### Crystals of space group Pm that contain germanium, calculated Young's modulus and minimum optical phonon frequency

This page collects calculated Young's modulus and minimum optical phonon frequency for 10 crystals of space group Pm that contain germanium. The calculations used SevenNet-0 in SevenNet.

\begin{tabular}{lrr}
\hline
crystal & Young's modulus (GPa) & min. optical phonon at Γ (cm⁻¹) \\
\hline
Pt3IrSi3Ge & 75.77 & 14.72 \\
NiPtIr2Ge4 & 83.51 & 44.99 \\
Si3Ge3Sn2 & 47.16 & 48.34 \\
PdRu3SiGe3 & 97.51 & 52.67 \\
Co3IrSiGe & 98.05 & 59.13 \\
Hf2GeN4 & 116.09 & 59.82 \\
TiTaSiGe & 125.76 & 74.01 \\
Ni3PtSi3Ge & 99.60 & 78.73 \\
CoPdSiGe & 122.10 & 88.34 \\
VNiSiGe & 127.95 & 89.51 \\
\hline
\end{tabular}

On the whole, the minimum optical phonon frequency is higher in crystals whose Young's modulus is higher. Pt3IrSi3Ge breaks the pattern when set beside Si3Ge3Sn2. Its Young's modulus is higher (75.77 GPa against 47.16 GPa). Its minimum optical phonon frequency, however, is lower (14.72 cm⁻¹ against 48.34 cm⁻¹).